## Table of maximum gap near the Fermi level and outward shift of the neighbours for point defects in crystals that contain bismuth

I ran PBE calculations in GPAW for 10 point defects in crystals that contain bismuth, and the table collects the resulting maximum gap near the Fermi level and outward shift of the neighbours.

```
crystal        crystal structure                                                              defect  max. gap near the Fermi level (eV)  mean outward shift of neighbours (Å)
GeBiSbTe4                      –         Te vacancy (next to 3 Bi and 3 Ge), sheet, cell of 27 atoms                                0.30                                  -0.1
BiSb3Te4Se2                    –         Se vacancy (next to 2 Bi and 4 Sb), sheet, cell of 19 atoms                                0.32                                  -0.1
Bi2Se3                         –                   Se vacancy (3-fold site), sheet, cell of 34 atoms                                0.52                                  -0.1
InBi2SbTe3Se3                  –  Se-on-Te antisite (next to 1 Bi and 2 In), sheet, cell of 20 atoms                                0.64                                   0.0
Bi2Te3                         –            Bi-on-Te antisite (6-fold site), sheet, cell of 35 atoms                                0.67                                   0.0
AgBiS2                      R-3m                                 Ag-on-Bi antisite, cell of 28 atoms                                0.72                                   0.0
KBiF6                       Ia-3                                        Bi vacancy, cell of 31 atoms                                0.87                                  -0.5
Bi4Te3Se3                      –            Te-on-Se antisite (3-fold site), sheet, cell of 20 atoms                                0.90                                   0.0
La2TiBiO6                     R3                          La vacancy (site 2 of 2), cell of 29 atoms                                2.17                                   0.3
Bi4BrCl3O4                  Amm2                          Bi vacancy (site 2 of 3), cell of 23 atoms                                2.61                                   0.2
```

Of all the entries, the Bi vacancy in Bi4BrCl3O4 comes out with the largest maximum gap near the Fermi level (2.61 eV) and the Te vacancy in GeBiSbTe4 with the smallest (0.30 eV). In most cases, a crystal whose outward shift of the neighbours is larger also has a maximum gap near the Fermi level that is larger.

The Se-on-Te antisite in InBi2SbTe3Se3 and the Bi vacancy in KBiF6 are a case where the trend breaks. Although the Se-on-Te antisite in InBi2SbTe3Se3 has the larger outward shift of the neighbours, at 0.0 Å versus -0.5 Å, its maximum gap near the Fermi level is smaller, at 0.64 eV versus 0.87 eV. Averaged over the 5 entries that contain tellurium, the maximum gap near the Fermi level is 0.57 eV, compared with 1.38 eV for the remaining ones.